# Calculated transverse speed of sound and shear modulus of crystals that contain silicon

For 16 crystals that contain silicon we compute the transverse speed of sound and shear modulus with PET-OMat-S in UPET 0.3.1. The table gives the values.

| crystal | transverse speed of sound (km/s) | shear modulus (GPa) |
|---|---|---|
| CoPt3Si8 (R-3m) | 1.7 | 23.39 |
| SiSn (P2_1) | 2.2 | 25.35 |
| Si2Ge2PbC (Cm) | 2.4 | 32.01 |
| TiSiS4 (I4_1/amd) | 3.8 | 40.38 |
| NiIrRu2Si8 (P2/m) | 2.7 | 44.12 |
| Pd2SiGe (Pmc2_1) | 2.4 | 45.18 |
| Pd5IrSi2Ge (Amm2) | 2.1 | 47.02 |
| Co2Ni3Si10 (R-3m) | 3.2 | 48.79 |
| Si8GeC (R3m) | 4.5 | 56.89 |
| ZrTiNiSi3 (Amm2) | 3.4 | 61.31 |
| Co2Pt2SiGe3 (Pm) | 2.5 | 69.17 |
| Ti2Ni2SiGe (R3m) | 3.8 | 86.46 |
| CoRu3Si3Ge (Pm) | 3.4 | 93.13 |
| Ta2V2Si7Ge (Imm2) | 3.8 | 103.89 |
| Mn3Fe6Si2Ge (Immm) | 3.9 | 118.12 |
| Si3Ge4SnC8 (Fmm2) | 5.3 | 144.20 |

Sorting by transverse speed of sound, we find that the shear modulus mostly rises along with it. TiSiS4 departs from this tendency. Its transverse speed of sound is higher than that of Co2Pt2SiGe3 (3.8 km/s against 2.5 km/s), but its shear modulus is lower (40.38 GPa against 69.17 GPa). The 10 crystals that contain germanium have a mean shear modulus of 79.61 GPa, and the others have one of 40.56 GPa. The largest value of the shear modulus belongs to Si3Ge4SnC8 (144.20 GPa) and the smallest to CoPt3Si8 (23.39 GPa). These results say nothing about whether all the crystals can be made. Some of them have never left the page.